The table gives elastic constant C44 and elastic constant C12 for 6 crystals with the cubic perovskite structure, calculated with PBE+D3(BJ) in CP2K. The mean atomic mass column follows directly from each formula.

| crystal | mean atomic mass (u) | C44 (GPa) | C12 (GPa) |
|---|---|---|---|
| SrSnO3 | 50.9 | 85 | 66.88 |
| KBiO3 | 59.2 | 48 | 13.44 |
| CsPbF3 | 79.4 | 11 | 18.30 |
| CsPbCl3 | 89.3 | 5 | 7.57 |
| CsPbBr3 | 116.0 | 5 | 6.02 |
| CsPbI3 | 144.2 | 4 | 5.04 |

As a rule, though not in every case, the crystals with a higher mean atomic mass have a lower elastic constant C12. The tendency fails for CsPbF3 and KBiO3: mean atomic mass 79.4 u against 59.2 u, elastic constant C12 18.30 GPa against 13.44 GPa. The crystal with the higher mean atomic mass, CsPbF3, has the higher elastic constant C12. For CsPbF3 18.30 GPa, CsPbCl3 7.57 GPa, CsPbBr3 6.02 GPa, CsPbI3 5.04 GPa, which differ only in one element from the same group, the elastic constant C12 falls steadily. The elastic constant C12 is highest for SrSnO3 and lowest for CsPbI3.